# A survey of Young's modulus and c-axis lattice thermal conductivity at 300 K in crystals that contain gallium

Here we compare 9 crystals that contain gallium in terms of their Young's modulus and c-axis lattice thermal conductivity at 300 K. The values were computed with PET-MAD-S 1.6, using UPET 0.3.1.

```
crystal     structure  Young's modulus (GPa)  c-axis lattice thermal conductivity at 300 K (W/(m K))
Al2GaInSb4       P3m1                     66                                                     9.5
Al4GaN5          R-3m                    450                                                    13.2
Sc3GaN4          R-3m                    326                                                     4.1
YGaN2           P-4m2                    117                                                    20.5
Al3GaInP5         R3m                    110                                                    15.7
Ga2InAsP2       I-4m2                     98                                                    24.7
GaIn2P3         I-4m2                     95                                                    35.0
ScGaN2           P3m1                    163                                                    41.3
GaAlP2            R3m                    121                                                    43.0
```

The Young's modulus is highest for Al4GaN5 (450 GPa) and lowest for Al2GaInSb4 (66 GPa). Knowing the c-axis lattice thermal conductivity at 300 K of a crystal here tells us little about its Young's modulus, since the two do not appear to be related in any clear way.